### Sheets that contain nickel: calculated band gap and maximum atomic spin moment

Calculations with PBE+D3(BJ) in GPAW provided the band gap and maximum atomic spin moment of 10 sheets that contain nickel, which are listed in the table below.

```
crystal                       form  band gap (eV)  max. spin moment of an atom (μB)
Ni2PBr2Cl                 2 layers          0.000                              0.81
Ni2CuI6                   2 layers          0.000                              1.17
NiPSeS2                   2 layers          0.000                              1.18
Ni3CuI8               single layer          0.000                              1.22
NiPS3                 single layer          0.000                              1.25
NiI2                  single layer          0.295                              1.27
NiBr2                     2 layers          0.722                              1.41
NiBrCl     turned 180°, Cl over Br          0.426                              1.44
TiNiCl6                   2 layers          1.322                              1.45
NiCl2                     3 layers          1.089                              1.48
```

The band gap of NiBrCl is 0.426 eV and that of TiNiCl6 is 1.322 eV, a clear difference, even though their maximum atomic spin moment is nearly equal at 1.44 μB and 1.45 μB. In general, a larger maximum atomic spin moment goes with a larger band gap, although the trend is not strict. One counterexample is NiBrCl, whose maximum atomic spin moment of 1.44 μB is larger than that of NiBr2 (1.41 μB). Its band gap of 0.426 eV is nevertheless smaller than the 0.722 eV found for NiBr2. The 3 crystals that contain phosphorus have a mean band gap of 0.000 eV, while the others average 0.551 eV.